**Crystals that contain carbon: volume per atom and density**

We calculate the volume per atom and density of 9 crystals that contain carbon with GFN1-xTB, using tblite 0.8.0, and collect the values in the table below.

<table>
<tr><th>crystal</th><th>volume per atom (Å³)</th><th>density (g/cm³)</th></tr>
<tr><td>VC (P6_3/mmc)</td><td>10.19</td><td>5.130</td></tr>
<tr><td>Si8GeSn2C (Cm)</td><td>22.06</td><td>3.429</td></tr>
<tr><td>SiGe4C3 (P-43m)</td><td>15.23</td><td>4.833</td></tr>
<tr><td>Ge5C (I-4m2)</td><td>20.22</td><td>5.134</td></tr>
<tr><td>V5CN4 (R-3m)</td><td>8.40</td><td>6.380</td></tr>
<tr><td>Ge4C (Imma)</td><td>19.46</td><td>5.163</td></tr>
<tr><td>Ti4CN3 (P4/mmm)</td><td>9.37</td><td>5.440</td></tr>
<tr><td>HfTi3C4 (C2/m)</td><td>10.37</td><td>7.405</td></tr>
<tr><td>HfV3C4 (Pm-3m)</td><td>9.60</td><td>8.205</td></tr>
</table>

Crystals with a higher density tend to have a smaller volume per atom, though the relation is not strict. Compared with SiGe4C3, Ge5C has a higher density, 5.134 g/cm³ against 4.833 g/cm³, but a volume per atom that is larger, 20.22 Å³ against 15.23 Å³. Density equals mean atomic mass over volume per atom. For Ge5C the mass term is 62.53 u, for SiGe4C3 it is 44.33 u, and this heavier mass makes Ge5C the denser crystal despite its larger volume per atom. The volume per atom ranges from 8.40 Å³ for V5CN4 to 22.06 Å³ for Si8GeSn2C.